## Electron affinity, ionisation energy, band gap and mean nearest-neighbour distance of films that contain antimony

For each of 10 films that contain antimony, the electron affinity, ionisation energy, band gap and mean nearest-neighbour distance were calculated with PBE, using VASP 6.6.1, and are entered in the table.

```
crystal            crystal structure                    film  electron affinity (eV)  ionisation energy (eV)  band gap (eV)  mean nearest-neighbour distance (Å)
PbSbAsO6(11-20)                 P312                  10.4 Å                    4.75                     7.2          2.451                                 1.93
Ga3SbAsP(010)                     Cm                   8.2 Å                    3.90                     4.9          1.012                                 2.44
Al4SbAs2P(11-20)                   –  8 Å, Sb at the surface                    4.20                     5.2          0.962                                 2.45
Al3Sb2P(100)                   I-4m2                  10.6 Å                    4.40                     4.8          0.410                                 2.53
GaIn2SbAs2(11-20)               P3m1                   8.8 Å                    4.04                     4.8          0.769                                 2.61
GaSb(110)                zinc blende                   8.8 Å                    4.02                     4.5          0.507                                 2.68
GaAlSb2(11-20)                   R3m                   8.8 Å                    3.97                     4.7          0.723                                 2.68
Al5GaSb6(010)                     Cm                  13.2 Å                    4.04                     4.8          0.715                                 2.69
AlGaBiSb(11-20)                    –  9 Å, Bi at the surface                    3.84                     4.4          0.569                                 2.71
AlGaIn2Sb4(010)                   Cm                   9.1 Å                    3.86                     4.6          0.782                                 2.73
```

PbSbAsO6(11-20) has the highest ionisation energy, at 7.2 eV. AlGaBiSb(11-20) has the lowest, at 4.4 eV. On the whole, crystals with a higher ionisation energy have a smaller mean nearest-neighbour distance, though not without exception. Compare Al5GaSb6(010) with GaSb(110): Al5GaSb6(010) has the higher ionisation energy (4.8 eV against 4.5 eV) but the larger mean nearest-neighbour distance (2.69 Å against 2.68 Å). Averaged over the 7 crystals that contain gallium, the ionisation energy is 4.7 eV. The remaining crystals average 5.7 eV.